## Computed density of states near the Fermi level and Fermi velocity for crystals that contain tantalum

This table covers 7 crystals that contain tantalum. For each crystal it gives the density of states near the Fermi level and Fermi velocity. The values come from calculations with r2SCAN in the unnamed plane-wave code. The structures used here come from an earlier relaxation with PBE.

```
crystal        DOS within 0.2 eV of the Fermi level (states/eV per atom)  mean Fermi velocity (×10⁵ m/s)
ScTa2V (Pmm2)                                                        1.0                             3.2
TaMn (Cmmm)                                                          1.1                             4.2
TaWSiC (R3m)                                                         0.7                             4.3
TaVC2 (R-3m)                                                         0.4                             5.0
TaMoN2 (R-3m)                                                        0.7                             5.6
TaW3 (R-3m)                                                          0.3                             7.6
TaNbCN (R3m)                                                         0.3                             8.1
```

As a rule, a higher Fermi velocity goes with a lower density of states near the Fermi level in this table. An exception is TaMn. Its Fermi velocity of 4.2 ×10⁵ m/s is higher than the 3.2 ×10⁵ m/s of ScTa2V. Its density of states near the Fermi level of 1.1 states/eV per atom is higher than the 1.0 states/eV per atom of ScTa2V. Group the crystals by whether they contain carbon. There are 3 that do, with a mean density of states near the Fermi level of 0.5 states/eV per atom. The others have a mean density of states near the Fermi level of 0.8 states/eV per atom.